Calculated values of lattice parameter a and basal-plane Drude plasma energy for 11 crystals of space group I4/mcm follow. All runs used r2SCAN in the unnamed code.

| crystal | a (Å) | basal-plane Drude plasma energy (eV) |
|---|---|---|
| In2Cu | 6.619 | 8.97 |
| Al2Cu | 6.015 | 8.43 |
| Na2Li | 7.933 | 5.64 |
| CoSn2 | 6.310 | 4.99 |
| Na2Zn | 7.973 | 4.04 |
| Ta2Co | 6.080 | 3.77 |
| Sc2Co | 6.277 | 3.67 |
| Zr2Ga | 6.693 | 3.59 |
| CuIr2 | 6.147 | 2.98 |
| Zr2Si | 6.628 | 2.80 |
| Hf2Si | 6.555 | 2.78 |

In2Cu has the highest basal-plane Drude plasma energy in the table (8.97 eV), and Hf2Si has the lowest (2.78 eV). The lattice parameter a does not follow the basal-plane Drude plasma energy in any clear way here. The 3 crystals that contain copper have a mean basal-plane Drude plasma energy of 6.79 eV, the others one of 3.91 eV.